Calculated Debye temperature, elastic constant C44 and formation energy of 12 crystals that contain gallium (PET-OMat-S+D3(BJ), UPET).

| crystal | structure | elastic Debye temperature (K) | C44 (GPa) | formation energy (eV/atom) |
|---|---|---|---|---|
| GaIn2Sb3 | P3m1 | 193.9 | 17.62 | -0.031 |
| AlGaIn2S6 | R3 | 310.4 | 19.61 | -0.764 |
| GaIn5As5P | P3m1 | 249.5 | 24.01 | -0.174 |
| Ga4B2Sb3As3 | P3m1 | 262.8 | 27.27 | 0.220 |
| Al2Ga4Sb3As3 | P3m1 | 286.2 | 28.51 | -0.185 |
| GaIn2Sb3 | I-4m2 | 198.8 | 28.62 | -0.038 |
| AlGa4InAs6 | R3 | 305.9 | 30.15 | -0.276 |
| Al2GaSbAs2 | P3m1 | 317.0 | 31.31 | -0.229 |
| Ga2InP3 | P3m1 | 357.0 | 34.60 | -0.301 |
| AlGa4As5 | I-4 | 330.4 | 51.22 | -0.313 |
| YGa2InN4 | I-4 | 405.0 | 74.73 | -0.662 |
| Sc2Ga3InN6 | P3m1 | 643.0 | 102.93 | -0.743 |

Debye temperature and elastic constant C44 tend to rise together. AlGaIn2S6 is an exception: its Debye temperature is higher than that of GaIn2Sb3 (I-4m2) (310.4 K against 198.8 K), yet its elastic constant C44 is lower (19.61 GPa against 28.62 GPa). Sc2Ga3InN6 has the highest elastic constant C44 (102.93 GPa), GaIn2Sb3 (P3m1) the lowest elastic constant C44 (17.62 GPa).